For 11 crystals of two elements, the maximum zone-centre phonon frequency without LO shift, effective hole mass, density and minimum optical phonon frequency were computed with rVV10 in the unnamed plane-wave code, and the results appear in the table.

```
crystal  structure  max. phonon at Γ, no LO shift (cm⁻¹)  hole mass (mₑ)  density (g/cm³)  min. optical phonon at Γ (cm⁻¹)
PtS2     CdI2 type                                 318.9             0.7             7.52                            275.0
SnS2     CdI2 type                                 313.4             0.6             4.29                            183.0
MgCl2    CdI2 type                                 332.7             1.1             2.36                            154.1
HfS2     CdI2 type                                 321.5             0.7             5.91                            136.4
CoBr2    CdI2 type                                 175.0             0.8             4.91                             94.4
GeS2          Ibam                                 419.8             1.7             2.92                             82.1
BeCl2         Ibam                                 664.5             2.8             2.04                             78.1
CO2           Cmce                                2293.8             2.8             1.74                             56.6
Sn2S3         Pnma                                 293.9             0.8             4.52                             29.9
GeSe          Pnma                                 209.2             0.4             5.02                             23.3
BiI           C2/m                                 123.0             0.4             6.76                             21.4
```

The effective hole mass and the maximum zone-centre phonon frequency without LO shift tended to go up together in this table. One exception was CoBr2 compared with SnS2. Its effective hole mass was larger, at 0.8 mₑ versus 0.6 mₑ, but its maximum zone-centre phonon frequency without LO shift, at 175.0 cm⁻¹, was lower than the 313.4 cm⁻¹ of SnS2.